Point defects in crystals that contain silicon compared by distance to the site's neighbours and change in volume per atom

Using VASP with LDA, we computed the distance to the site's neighbours and change in volume per atom of 16 point defects in crystals that contain silicon. The table summarizes the results.

| crystal | crystal structure | defect | mean distance to neighbours (Å) | change in volume (%) |
|---|---|---|---|---|
| LaSi | Pnma | 25% In | 2.67 | 6.258 |
| SiGe4 | C2/m | 16.7% As | 2.49 | 1.242 |
| Si3N4 | P6_3/m | O-doped, cell of 28 atoms | 1.79 | 0.583 |
| WSi2 | I4/mmm | Al-doped, cell of 27 atoms | 2.63 | 0.539 |
| La2Si3O9 | P6_3/m | Ga-doped, cell of 28 atoms | 1.83 | 0.160 |
| MoSiGe | Pmn2_1 | 25% W | 2.62 | 0.149 |
| Si3SnO8 | C2/m | B-doped, cell of 36 atoms | 1.84 | 0.135 |
| Si2Ge2Sn | R3m | Al-doped, cell of 30 atoms | 2.53 | 0.087 |
| SiGe2Sn | P3m1 | Sc-doped, cell of 36 atoms | 2.59 | 0.082 |
| SiGe9 | R3m | 3.7% P | 2.39 | -0.049 |
| Pt5SiSb | P4/mmm | 10% Ir | 2.47 | -0.463 |
| Si5Sn3 | R3m | 16.7% Sb, +1.6% biaxial strain in the (0001) plane | 2.65 | -0.485 |
| Ta2Si | I4/mcm | Ni-doped, cell of 24 atoms | 2.55 | -0.516 |
| HfSiC2 | R3m | N-doped, cell of 28 atoms | 2.02 | -0.729 |
| ZrTiSi2 | P2_1/m | 12.5% Ta | 2.66 | -1.071 |
| Si5Sn | C2/m | Ge-doped, cell of 36 atoms | 2.39 | -1.308 |

In this set, the change in volume per atom is largest for LaSi with 25% In (6.258 %) and smallest for Ge-doped Si5Sn (-1.308 %). In this table, distance to the site's neighbours and change in volume per atom show no clear relation. For LaSi with 25% In and ZrTiSi2 with 12.5% Ta, the distance to the site's neighbours barely differs (2.67 Å, 2.66 Å), while the change in volume per atom does (6.258 %, -1.071 %).